# Crystals that contain caesium: calculated elastic constant C11, mean nearest-neighbour distance and transverse speed of sound

Below are elastic constant C11, mean nearest-neighbour distance and transverse speed of sound for 13 crystals that contain caesium. All numbers come from PET-MAD-S 1.6 calculations run in UPET.

| crystal | structure | C11 (GPa) | mean nearest-neighbour distance (Å) | transverse speed of sound (km/s) |
|---|---|---|---|---|
| Cs2SeBrF6 | Fm-3m | 29 | 2.3018 | 0.98 |
| Cs3RbLi2In2I12 | R3m | 27 | 3.1576 | 1.19 |
| Cs2NaSbCl6 | Fm-3m | 43 | 2.8933 | 1.89 |
| Cs3HBr2 | P-6m2 | 14 | 3.4863 | 1.08 |
| CsKClF | P4/mmm | 26 | 2.9886 | 1.77 |
| CsTlBr2 | P-3m1 | 18 | 3.4439 | 1.07 |
| CsPbBr3 | cubic perovskite | 44 | 3.2145 | 1.35 |
| CsRbCl2 | R-3m | 25 | 3.3648 | 1.62 |
| CsRbBr2 | R-3m | 19 | 3.5260 | 1.36 |
| CsPbF3 | cubic perovskite | 94 | 2.6153 | 1.69 |
| CsSr2AsI2 | P-6m2 | 26 | 3.3807 | 1.36 |
| CsHgCl3 | cubic perovskite | 53 | 2.8843 | 1.69 |
| CsKTeCl6 | F-43m | 20 | 2.8016 | 1.51 |

Crystals with a higher elastic constant C11 mostly have a smaller mean nearest-neighbour distance, though not in every case. Not every pair fits. CsPbBr3 has 44 GPa for the elastic constant C11 and CsKTeCl6 has 20 GPa, but the mean nearest-neighbour distance of CsPbBr3 (3.2145 Å) is larger than that of CsKTeCl6 (2.8016 Å). CsHgCl3 is a further exception: its elastic constant C11 of 53 GPa is higher than the 29 GPa of Cs2SeBrF6, yet its mean nearest-neighbour distance, 2.8843 Å, is larger than that of Cs2SeBrF6 (2.3018 Å).